### Crystals that contain tantalum: shear modulus and volume per atom

The table gives shear modulus and volume per atom of 9 crystals that contain tantalum. These are calculated values, obtained with PET-OMAD-S in UPET.

| crystal | structure | shear modulus (GPa) | volume per atom (Å³) |
|---|---|---|---|
| ZrTi2TaSi4Ge4 | C222 | 97.9 | 15.36 |
| Ta3Nb5N8 | Pm | 175.4 | 10.44 |
| LiTaO3 | R-3 | 33.2 | 11.10 |
| Ta5Nb | Cmmm | 23.3 | 17.65 |
| TaNb2P3 | Cc | 98.5 | 15.53 |
| TaV5N6 | P-62m | 191.8 | 8.70 |
| Ta6SnPb | Pm-3 | 52.7 | 18.38 |
| TiTaSiC3 | C222 | 67.2 | 12.42 |
| TaNbP2 | Pm | 54.6 | 17.51 |

Sorting by shear modulus roughly reverses the order by volume per atom. A higher shear modulus mostly means a smaller volume per atom. TaNb2P3 and LiTaO3 go against this. TaNb2P3 has the higher shear modulus (98.5 GPa against 33.2 GPa), yet its volume per atom is larger: 15.53 Å³ against 11.10 Å³. TaV5N6 has the highest shear modulus in the table, at 191.8 GPa. Ta5Nb has the lowest, at 23.3 GPa.